The values in the table come from G0W0@PBEsol calculations in VASP and give the minimum direct gaps of 15 crystals that contain oxygen. Before these calculations, the crystal structures are relaxed with PBE. The mean atomic mass is given by the formula and is not a calculated result.

```
crystal,structure,mean atomic mass (u),minimum direct gap (eV)
YTaO4,I-4m2,55.64,4.6
KLaTi2O6,Amm2,36.97,4.0
ZrO2,P4_2/nmc,41.07,5.7
YTaO4,Cmmm,55.64,4.3
SnO2,P3_121,50.24,3.5
ZrO2,P4_2/mnm,41.07,5.2
KLi2AuO2,I4mm,46.99,5.0
ZrO2,fluorite,41.07,5.1
SrHfO3,I4/mcm,62.82,5.9
AlInO3,R3c,37.96,3.8
LaClO,P4/nmm,63.45,7.0
SnPbO3,R32,74.78,2.3
HfO2,I4_1/amd,70.16,6.7
SrTiO3,P4mm,36.70,4.0
Sr2PdO3,Immm,54.94,2.0
```

Comparing the minimum direct gap with the mean atomic mass, we see no consistent pattern in this table. The minimum direct gap is largest for LaClO, at 7.0 eV, and smallest for Sr2PdO3, at 2.0 eV.